For 9 crystals of space group P4/m, the table gives maximum atomic spin moment, lattice parameter c and volume per atom. The values come from PBE+U calculations that I run in VASP.

| crystal | max. spin moment of an atom (μB) | c (Å) | volume per atom (Å³) |
|---|---|---|---|
| SrNbNi4O8 | 1.6 | 4.16 | 11.98 |
| Ba4CaV5O15 | 1.0 | 4.02 | 12.57 |
| Eu7InCo4Ge12 | 6.7 | 4.45 | 20.95 |
| Gd7InFe4Ge12 | 6.9 | 4.27 | 19.71 |
| SrFe5O8 | 4.2 | 3.37 | 14.82 |
| Ca3Gd4Pt4Sn13 | 6.9 | 4.61 | 25.64 |
| Ba4CaCr5O15 | 2.7 | 4.03 | 12.30 |
| Eu7Ga12InCo4 | 6.8 | 4.50 | 22.01 |
| BaNbMn4O8 | 4.1 | 4.25 | 13.03 |

The volume per atom is largest for Ca3Gd4Pt4Sn13, at 25.64 Å³, and smallest for SrNbNi4O8, at 11.98 Å³. On the whole, the volume per atom rises with the maximum atomic spin moment: where the maximum atomic spin moment is larger, the volume per atom tends to be larger too.

Against this tendency, Gd7InFe4Ge12 has a larger maximum atomic spin moment than Eu7Ga12InCo4 (6.9 μB against 6.8 μB) and yet a smaller volume per atom (19.71 Å³ against 22.01 Å³). Averaged over the crystals that contain oxygen, 5 in all, the volume per atom is 12.94 Å³. For the rest it is 22.08 Å³.